## Computed defect formation energy and gap between filled and empty levels for sulfur vacancies in crystals that contain sulfur

We calculated the defect formation energy and gap between filled and empty levels of 12 sulfur vacancies in crystals that contain sulfur with PBE, running the calculations in GPAW 26.7.0. The table gathers the results.

| crystal | crystal structure | defect | defect formation energy (eV) | gap between filled and empty levels (eV) |
|---|---|---|---|---|
| Zn5TeSeS3 | R3m | S vacancy (site 3 of 3), cell of 29 atoms | 3.5 | 0.1 |
| Al2CS | R3m | S vacancy, −2% biaxial strain in the (0001) plane, cell of 27 atoms | 2.8 | 0.9 |
| Cd5Se2S3 | R3m | S vacancy (site 1 of 3), cell of 29 atoms | 2.7 | 0.8 |
| KSbP2S7 | C2 | S vacancy (site 1 of 4), cell of 32 atoms | 0.3 | 2.3 |
| Zn2CdS3 | P3m1 | S vacancy (site 6 of 6), cell of 35 atoms | 3.2 | 1.3 |
| Cd3SeS2 | P3m1 | S vacancy (site 2 of 2), cell of 23 atoms | 2.7 | 1.1 |
| Mg2SeS | F-43m | S vacancy, cell of 31 atoms | 4.3 | 1.5 |
| AgBiS2 | R-3m | S vacancy, cell of 27 atoms | 1.4 | 0.6 |
| ZnIn2S4 | spinel | S vacancy, cell of 27 atoms | 2.2 | 0.7 |
| AlGaS3 | C2/m | S vacancy (next to 1 Al and 2 Ga), cell of 29 atoms | 1.6 | 1.2 |
| MgCdSeS | R3m | S vacancy, cell of 27 atoms | 3.1 | 1.7 |
| ZnS | R3m | S vacancy (site 1 of 3), cell of 23 atoms | 3.6 | 1.7 |

Knowing the gap between filled and empty levels of a crystal in this table tells you little about its defect formation energy. Of all the crystals listed, the S vacancy in KSbP2S7 has the largest gap between filled and empty levels and the S vacancy in Zn5TeSeS3 the smallest gap between filled and empty levels, with 2.3 eV and 0.1 eV. All defects are taken as neutral. Their energies refer to atoms exchanged with the pure elements.